# Calculated defect formation energy and gap between filled and empty levels of point defects in crystals that contain germanium

Using VASP 6.6.1 at the PBEsol level, the defect formation energy and gap between filled and empty levels were obtained for 6 point defects in crystals that contain germanium. They are listed below.

```
crystal      crystal structure                                             defect  defect formation energy (eV)  gap between filled and empty levels (eV)
Ge3Sn3TeSe5               P3m1  Ge-on-Sn antisite (site 2 of 3), cell of 36 atoms                         0.384                                     0.222
SiGe                        Pm  Si-on-Ge antisite (site 3 of 4), cell of 32 atoms                        -0.031                                     0.268
SiGe3Sn2N8                  Cm          N vacancy (site 5 of 6), cell of 27 atoms                         1.972                                     0.000
Sc6ZnGeN8                P-42m  Zn-on-Sc antisite (site 3 of 3), cell of 32 atoms                         4.915                                     0.000
Si2GeN4                     Cc                  Li interstitial, cell of 29 atoms                         3.474                                     0.000
SiGeSn2O8                 C2/m                Ge-on-Sn antisite, cell of 36 atoms                        -0.132                                     1.242
```

On the whole, the defect formation energy is lower where the gap between filled and empty levels is larger.

All defects are taken as neutral, with energies referred to the pure elements for the atoms exchanged.